For 21 crystals of two elements, the table gives the mean nearest-neighbour distance, band gap and density as obtained from r2SCAN+rVV10+SOC calculations carried out with the unnamed code.

```
crystal    structure  mean nearest-neighbour distance (Å)  band gap (eV)  density (g/cm³)
GeC             Iba2                               1.7610           0.34             6.13
CCl4            C2/c                               1.7728           4.54             2.11
CBr4            C2/c                               1.9461           2.86             3.81
ZrC        NiAs type                               2.3501           0.00             6.61
SiGe            Iba2                               2.3678           0.00             4.31
PtSe2      CdI2 type                               2.5142           0.00             9.19
WSe2        P6_3/mmc                               2.5306           1.04             9.16
HfS2       CdI2 type                               2.5407           1.32             6.01
ZrS2       CdI2 type                               2.5655           1.16             3.76
InSe        P6_3/mmc                               2.6429           0.84             5.44
BaSi2      CdI2 type                               2.7211           0.00             4.25
MoTe2            R3m                               2.7214           0.89             7.53
WTe2            Pa-3                               2.7362           0.00             9.91
CuAu3           Pmm2                               2.7643           0.00            17.13
Au3Pd           Pmm2                               2.8106           0.00            17.58
InTe        P6_3/mmc                               2.8121           0.56             5.60
AgAu3           Pmm2                               2.8457           0.00            17.04
InAu3           Pmm2                               2.8592           0.00            16.10
PbSe     zinc blende                               2.9446           0.48             6.04
SrCl2       fluorite                               3.0098           5.87             3.14
InI             Cmcm                               3.2075           1.17             5.58
```

As a rule, though not always, a crystal with a higher density has a smaller band gap. WSe2 and BaSi2 go against this trend. WSe2 has the higher density of the two (9.16 g/cm³ against 4.25 g/cm³), yet its band gap, 1.04 eV, is larger than that of BaSi2, 0.00 eV.